**A table of density of states near the Fermi level and work function for films with (001) faces**

We calculated the density of states near the Fermi level and work function of 8 films with (001) faces with r2SCAN+D3(BJ), using VASP. The results are shown in the table below. These calculations did not relax the structures themselves. The structures had already been relaxed with PBEsol.

| crystal | crystal structure | film | DOS within 0.2 eV of the Fermi level (states/eV per atom) | work function (eV) |
|---|---|---|---|---|
| LaC2(001) | I4/mmm | 9.8 Å | 0.387 | 3.97 |
| MgAgSn(001) | – | 10 Å, Sn at the surface | 0.326 | 3.85 |
| Sr5Si8Ge2(001) | – | 8 Å, Ge at the surface | 0.614 | 3.67 |
| CaSi(001) | Cmcm | 7.7 Å | 0.431 | 3.54 |
| LiAlSi(001) | P4/nmm | 13.2 Å | 0.104 | 3.13 |
| Sr2AuC(001) | – | 10 Å, Au at the surface | 0.865 | 2.85 |
| Sr4AuHgC2(001) | – | 10 Å, Hg at the surface | 1.041 | 2.84 |
| Sr4AuAsC2(001) | – | 10 Å, As at the surface | 0.919 | 2.74 |

The crystal with the largest work function is LaC2(001) (3.97 eV), and the one with the smallest work function is Sr4AuAsC2(001) (2.74 eV). There is a tendency in the table: where the density of states near the Fermi level is higher, the work function is usually smaller. It is a tendency, not a strict law, so some crystals may not follow it. One exception is given by LaC2(001) and LiAlSi(001), with values of density of states near the Fermi level of 0.387 states/eV per atom and 0.104 states/eV per atom and values of work function of 3.97 eV and 3.13 eV. Here the crystal with the higher density of states near the Fermi level, LaC2(001), has the larger work function.